The table lists the substitution energy and distance to the site's neighbours of 12 silicon-doped crystals. All values were calculated with r2SCAN in the unnamed plane-wave code.

```
crystal     crystal structure                      defect  substitution energy (eV)  mean distance to neighbours (Å)
AlIn4Sb2P3                R3m  Si-doped, cell of 30 atoms                       1.2                           2.4837
GaTe                rock salt  Si-doped, cell of 54 atoms                       1.1                           2.8815
NbGa2SbO8                  Cm  Si-doped, cell of 48 atoms                      -0.6                           1.8215
Ga5Pd                  I4/mcm  Si-doped, cell of 24 atoms                       0.8                           2.4287
YScInN3                  I4mm  Si-doped, cell of 30 atoms                       4.3                           2.6070
InS                      Pnnm  Si-doped, cell of 32 atoms                       3.0                           2.4372
AlIn3BiAs3               Amm2  Si-doped, cell of 32 atoms                       0.2                           2.5328
Sc4GaPt3                 R-3m  Si-doped, cell of 32 atoms                       0.2                           3.0261
AlGaInBSb4                 Cm  Si-doped, cell of 32 atoms                       1.2                           2.6640
Al2O3                     R3m  Si-doped, cell of 35 atoms                       5.3                           1.8862
NaNO3                    R-3c  Si-doped, cell of 30 atoms                      -3.8                           1.5602
BaO2                   I4/mmm  Si-doped, cell of 24 atoms                       4.1                           1.6541
```

No clear trend links the distance to the site's neighbours to the substitution energy in these crystals. Of the crystals listed, 4 contain oxygen. Their distance to the site's neighbours averages 1.7305 Å, against 2.6326 Å for the others.

The defects considered are neutral. Energies use the pure elements as the source and sink of atoms.